**Calculated density and volume per atom for crystals that contain carbon**

The values of density and volume per atom shown here for 15 crystals that contain carbon were obtained from calculations with PBEsol, run in VASP 6.6.1. The mean atomic mass in the table comes from the formula of each crystal rather than from the calculations.

\begin{tabular}{lrrrr}
\hline
crystal & structure & density (g/cm³) & mean atomic mass (u) & volume per atom (Å³) \\
\hline
LuNiBC & P4/nmm & 9.5 & 64.12 & 11.161 \\
Zr3Hf3C4 & P3m1 & 9.4 & 85.72 & 15.141 \\
HfTiC2 & Pmmn & 9.4 & 62.59 & 11.108 \\
HfTiC & Cmmm & 9.2 & 79.46 & 14.379 \\
Nb3Ru3CN5 & P4mm & 9.1 & 55.33 & 10.104 \\
TaNbV2C4 & C2/m & 8.9 & 52.97 & 9.908 \\
GePb2C & Pmn2\_1 & 8.5 & 124.76 & 24.288 \\
Nb8C3N5 & Amm2 & 8.1 & 53.08 & 10.855 \\
SrYPd4C4 & F222 & 7.6 & 65.03 & 14.296 \\
Zr2CO & P4/mmm & 7.2 & 52.61 & 12.214 \\
WSi2C3 & P3m1 & 6.9 & 46.01 & 11.113 \\
NiCN2 & P6\_3/mmc & 4.6 & 24.68 & 9.006 \\
ZrSi4Ge2C3 & R3m & 4.5 & 38.49 & 14.059 \\
Si4SnC5 & I-4 & 4.3 & 29.11 & 11.269 \\
SiC & I2\_12\_12\_1 & 3.1 & 20.05 & 10.851 \\
\hline
\end{tabular}

Among these crystals, LuNiBC has the highest density, 9.5 g/cm³, and SiC has the lowest, 3.1 g/cm³. As a rule, though not without exceptions, the mean atomic mass is higher for crystals whose density is higher.

The comparison of HfTiC2 with GePb2C runs against the tendency: the density of HfTiC2 is higher (9.4 g/cm³ against 8.5 g/cm³), whereas its mean atomic mass is lower (62.59 u against 124.76 u). The lower density of GePb2C compared with HfTiC2 comes entirely from the space its atoms occupy. Its volume per atom is 24.288 Å³, while that of HfTiC2 is 11.108 Å³, and this difference is large enough to offset the heavier atoms of GePb2C. The 4 crystals that contain silicon have a mean density of 4.7 g/cm³, compared with 8.3 g/cm³ for the others.